For 10 crystals that contain iron, the maximum atomic spin moments were calculated with PBE using VASP, and the results are given below. These calculations start from structures relaxed with another method, LDA. The mean atomic mass is not a calculated result but follows from the formula.

| crystal | mean atomic mass (u) | max. spin moment of an atom (μB) |
|---|---|---|
| MnFe2Ni5Pt4 (Pmm2) | 103.4 | 3.33 |
| MnFe5Se6 (P-3m1) | 67.3 | 2.75 |
| FeNiPt2Si2 (R-3m) | 93.5 | 2.88 |
| MnFe3Ge8 (C222) | 67.0 | 1.26 |
| MnFeGe2 (P6/mmm) | 64.0 | 1.66 |
| Fe2Ni5PdPt4 (Pmm2) | 107.7 | 2.96 |
| Na3FeO4 (Pmn2_1) | 23.6 | 2.10 |
| Mn2FeNi3 (Cmmm) | 57.0 | 2.28 |
| Mn2FeCoB4 (Pm) | 33.5 | 1.64 |
| Sr2HfFeO6 (Fm-3m) | 50.6 | 1.64 |

As a tendency, the maximum atomic spin moment grows with the mean atomic mass across these crystals. The tendency does not hold for MnFe3Ge8 and Na3FeO4. With 67.0 u against 23.6 u, MnFe3Ge8 leads in mean atomic mass, while its maximum atomic spin moment of 1.26 μB is smaller than the 2.10 μB of Na3FeO4.